**Minimum direct gap, surface energy and mean nearest-neighbour distance of films that contain aluminium**

The table below lists 8 films that contain aluminium with their minimum direct gap, surface energy and mean nearest-neighbour distance, all of them calculated with PBEsol in the unnamed code.

```
crystal          crystal structure    film  minimum direct gap (eV)  surface energy (J/m²)  mean nearest-neighbour distance (Å)
AlIn4Sb2P3(010)                 Cm   4.3 Å                      1.5                  0.478                               2.4886
AlAs(110)              zinc blende  14.1 Å                      1.3                  0.818                               2.4421
AlP(110)               zinc blende   5.8 Å                      0.5                  1.060                               2.3419
GaAlP2(110)                  I-42d   9.6 Å                      1.4                  0.949                               2.3393
ScAlN2(110)                 P4/mmm  17.2 Å                      1.0                  1.141                               2.0978
LaAlO3(11-20)                 R-3c  10.7 Å                      3.7                  1.416                               1.9680
Al2GaIn3N6(010)                 Cm  14.9 Å                      0.8                  1.548                               1.9368
ScZnAlO4(11-20)                R3m   8.0 Å                      3.2                  1.236                               1.8889
```

If you run down the column, Al2GaIn3N6(010) has the highest surface energy at 1.548 J/m², and AlIn4Sb2P3(010) has the lowest at 0.478 J/m². On the whole, the larger the mean nearest-neighbour distance, the lower the surface energy, as a rule rather than without fail. An exception is AlP(110): its mean nearest-neighbour distance is larger than that of GaAlP2(110) (2.3419 Å against 2.3393 Å), yet its surface energy is higher (1.060 J/m² against 0.949 J/m²). Averaged over the 3 crystals that contain phosphorus, the surface energy is 0.829 J/m². For the remaining ones it is 1.232 J/m².